**Outward shift of the neighbours and defect formation energy in a set of point defects in crystals that contain gold**

The table below lists the outward shift of the neighbours and defect formation energy of 7 point defects in crystals that contain gold, all calculated with PBEsol in VASP.

| crystal | crystal structure | defect | mean outward shift of neighbours (Å) | defect formation energy (eV) |
|---|---|---|---|---|
| Hf2CoAuSn2 | R3m | Hf vacancy (10-fold site), cell of 23 atoms | -0.04 | 4.16 |
| Ag2AuPd | Pmm2 | Ag vacancy (next to 6 Ag, 4 Au and 2 Pd), cell of 31 atoms | -0.04 | 0.90 |
| AuSn | NiAs type | Au vacancy, cell of 31 atoms | -0.11 | 0.63 |
| CsAuCl3 | I4/mmm | Cs vacancy, cell of 29 atoms | 0.04 | 4.68 |
| Al4CuAu | I422 | Cu-on-Au antisite, cell of 24 atoms | -0.07 | 0.28 |
| Au2PbP2 | Cmcm | P vacancy, cell of 29 atoms | -0.01 | 2.31 |
| LiAuO | Cmme | Au vacancy, cell of 23 atoms | -0.17 | 0.89 |

The Cs vacancy in CsAuCl3 comes out with the largest outward shift of the neighbours in the table, 0.04 Å, while the Au vacancy in LiAuO has the smallest, -0.17 Å. Crystals with a higher defect formation energy mostly also have a larger outward shift of the neighbours.

One case that goes against this is the Au vacancy in LiAuO compared with the Cu-on-Au antisite in Al4CuAu. With a defect formation energy of 0.89 eV against 0.28 eV, the Au vacancy in LiAuO has the higher defect formation energy, but its outward shift of the neighbours of -0.17 Å is smaller than the -0.07 Å of the Cu-on-Au antisite in Al4CuAu. The Ag vacancy in Ag2AuPd and the Au vacancy in LiAuO have nearly the same defect formation energy (0.90 eV and 0.89 eV), but their outward shifts of the neighbours are clearly different (-0.04 Å and -0.17 Å).